# Results for crystals that contain nickel: density of states near the Fermi level and formation energy

For 11 crystals that contain nickel, the density of states near the Fermi level and formation energy were calculated with PBEsol using CP2K. The results are tabulated below.

| crystal | DOS within 0.2 eV of the Fermi level (states/eV per atom) | formation energy (eV/atom) |
|---|---|---|
| Ni3Sn2Sb2 (C2/m) | 0.449 | −0.12 |
| NiPtIr2 (P3m1) | 1.442 | 0.07 |
| NiPd2PtSi2 (P3m1) | 0.357 | −0.56 |
| Ni3Sn2Sb2 (Cm) | 0.411 | −0.11 |
| CoNiSe2 (P-3m1) | 0.866 | −0.20 |
| NiPdSi (Amm2) | 0.254 | −0.59 |
| CoNiSi4 (R-3m) | 0.177 | −0.50 |
| Ni2IrMoSi4 (Pm) | 0.304 | −0.45 |
| Al3NiCu (P3m1) | 0.197 | −0.43 |
| Ni2SiGe (Pmc2_1) | 0.278 | −0.42 |
| Al3Ni (R-3m) | 0.288 | −0.22 |

- A higher density of states near the Fermi level tended to go with a higher formation energy in this table.
- One case ran the other way: NiPd2PtSi2, with the higher density of states near the Fermi level (0.357 states/eV per atom against 0.197 states/eV per atom for Al3NiCu), had a formation energy of −0.56 eV/atom, lower than the −0.43 eV/atom of Al3NiCu.
- CoNiSe2 and Ni3Sn2Sb2 (Cm) also went against the trend. CoNiSe2 had the higher density of states near the Fermi level of the two (0.866 states/eV per atom against 0.411 states/eV per atom), but its formation energy was lower, at −0.20 eV/atom against −0.11 eV/atom for Ni3Sn2Sb2 (Cm).
- Mean formation energy: −0.50 eV/atom for the 5 crystals that contain silicon, −0.17 eV/atom for the others.